The values below are calculated, not measured. They give the formation energy and band gap of 15 crystals of space group Cm that contain phosphorus, from PBE runs in Quantum ESPRESSO. The mean atomic mass is not a calculated result. It follows from the formula.

\begin{tabular}{lrrr}
\hline
crystal & mean atomic mass (u) & formation energy (eV/atom) & band gap (eV) \\
\hline
Al4GaIn3As2P6 & 54 & -0.4147 & 1.0 \\
In6SbAsP4 & 84 & -0.1910 & 0.0 \\
Al8GaInP10 & 36 & -0.5676 & 1.5 \\
AlGaIn4As5P & 80 & -0.2840 & 0.0 \\
Al2Ga2PN3 & 33 & -0.5602 & 0.0 \\
AlGaIn4As2P4 & 69 & -0.2993 & 0.4 \\
AlIn5P2N4 & 60 & -0.0661 & 0.0 \\
AlGa4As4P & 64 & -0.3861 & 0.7 \\
Al2Ga4SbAs2P3 & 58 & -0.3724 & 0.6 \\
Al4In3As2P5 & 54 & -0.4194 & 1.1 \\
Li3PSe3S & 40 & -0.8122 & 2.0 \\
Ga4SbAs4P & 73 & -0.1656 & 0.3 \\
Ga2In6SbAsP6 & 76 & -0.2344 & 0.0 \\
Ga3In3As2P4 & 69 & -0.2989 & 0.3 \\
AlGaIn2As2P2 & 67 & -0.3233 & 0.6 \\
\hline
\end{tabular}

As a rule, the band gap is smaller where the formation energy is higher. The rule does not always hold. Compare AlGaIn4As2P4 and Al2Ga2PN3: formation energy -0.2993 eV/atom and -0.5602 eV/atom, band gap 0.4 eV and 0.0 eV. Here the crystal with the higher formation energy has the larger band gap, against the trend. A further case does not fit either. For Ga4SbAs4P the formation energy is -0.1656 eV/atom, and for AlGaIn4As5P it is -0.2840 eV/atom. The formation energy of Ga4SbAs4P is therefore higher. Its band gap, however, is larger: 0.3 eV for Ga4SbAs4P and 0.0 eV for AlGaIn4As5P.